### Crystals that contain germanium: Debye temperature, estimated Vickers hardness and elastic constant C11

All values in the following table come from PET-OMat-S calculations in UPET and give the Debye temperature, estimated Vickers hardness and elastic constant C11 of 12 crystals that contain germanium.

\begin{tabular}{lrrrr}
\hline
crystal & structure & elastic Debye temperature (K) & estimated Vickers hardness (GPa) & C11 (GPa) \\
\hline
GeSn4C3 & P-4m2 & 322.8 & 6 & 140.80 \\
Si4GeC3 & P-4m2 & 671.2 & 12 & 257.66 \\
Si4Ge5Sn & R3m & 370.7 & 7 & 126.43 \\
SiGe9 & I-4m2 & 347.6 & 7 & 123.83 \\
SiGe3C & R3m & 418.9 & 8 & 143.44 \\
Si2Ge3Sn & I-4m2 & 335.0 & 6 & 116.66 \\
Si7GeC8 & P3m1 & 1051.8 & 27 & 465.96 \\
GeSn & P3m1 & 229.8 & 4 & 74.40 \\
AlGeP & P3m1 & 441.4 & 7 & 141.25 \\
Si4Ge7Sn3 & R3m & 315.0 & 5 & 106.86 \\
Si3Ge3N8 & R3 & 773.8 & 18 & 405.51 \\
Si3GeSnC3 & P3m1 & 525.8 & 10 & 219.67 \\
\hline
\end{tabular}

There is a general tendency for the Debye temperature to be higher in crystals whose estimated Vickers hardness is higher, with some exceptions. SiGe3C and AlGeP break the pattern: SiGe3C has the higher estimated Vickers hardness of the two (8 GPa versus 7 GPa), and still its Debye temperature (418.9 K) is lower than that of AlGeP (441.4 K). Of all the crystals in the table, Si7GeC8 has the highest estimated Vickers hardness at 27 GPa, while GeSn has the lowest at 4 GPa. The 6 crystals that contain tin have a mean estimated Vickers hardness of 6 GPa, while the others average 13 GPa.